This table covers 6 sheets that contain bismuth. The ionisation energy and electron affinity shown for each were computed with LDA, and the runs were done in CP2K. The crystal structures were relaxed beforehand with PBE+D3(BJ).

| crystal | form | ionisation energy (eV) | electron affinity (eV) |
|---|---|---|---|
| MnBi2Te2Se2 | single layer | 4.8 | 4.059 |
| Bi2Sb4Te9 | single layer | 5.3 | 4.506 |
| MnBi2Te4 | parallel, Te over a deeper Te | 4.8 | 4.241 |
| BiSb3Te6 | single layer | 5.3 | 4.478 |
| Bi3SbTe6 | single layer | 5.4 | 4.562 |
| Bi2Sb2Te3S3 | 2 layers | 5.3 | 4.881 |

The electron affinity is largest for Bi2Sb2Te3S3, with 4.881 eV, and smallest for MnBi2Te2Se2, with 4.059 eV. If you sort the crystals by electron affinity, the ionisation energy mostly increases along with it, though a few crystals break the pattern. The trend does not hold for Bi2Sb2Te3S3 and Bi3SbTe6. With 4.881 eV against 4.562 eV, Bi2Sb2Te3S3 has the larger electron affinity, and still its ionisation energy, at 5.3 eV, is lower than that of Bi3SbTe6, at 5.4 eV.